The table lists the elastic constant C11, elastic constant C44, elastic constant C12 and shear modulus of 8 crystals of two elements. All values were calculated with PBEsol+D3 in GPAW.

```
crystal             C11 (GPa)  C44 (GPa)  C12 (GPa)  shear modulus (GPa)
GeC (zinc blende)         336      194.1      123.8                152.4
GaP (zinc blende)         136       64.8       67.4                 50.2
SnC (zinc blende)         217      121.3      102.4                 89.8
ZnO (zinc blende)         164       59.3      135.0                 34.1
BaS (rock salt)           112       17.1       15.1                 26.4
GaAs (zinc blende)        112       54.3       55.3                 41.9
BeSe (zinc blende)        132       67.9       57.0                 53.4
SiC (zinc blende)         395      243.7      140.7                187.7
```

Among these crystals, the elastic constant C44 of SiC is highest, at 243.7 GPa. The elastic constant C44 of BaS is lowest, at 17.1 GPa. In most cases, the shear modulus is higher where the elastic constant C44 is higher. This is a tendency, not a rule. The trend does not hold for ZnO and GaAs. Elastic constant C44: 59.3 GPa for ZnO, 54.3 GPa for GaAs. Shear modulus: 34.1 GPa for ZnO, 41.9 GPa for GaAs. So ZnO has the higher elastic constant C44, but its shear modulus is lower. Replacing one element by the next one down its group lowers the elastic constant C44 each time: SiC 243.7 GPa, GeC 194.1 GPa, SnC 121.3 GPa.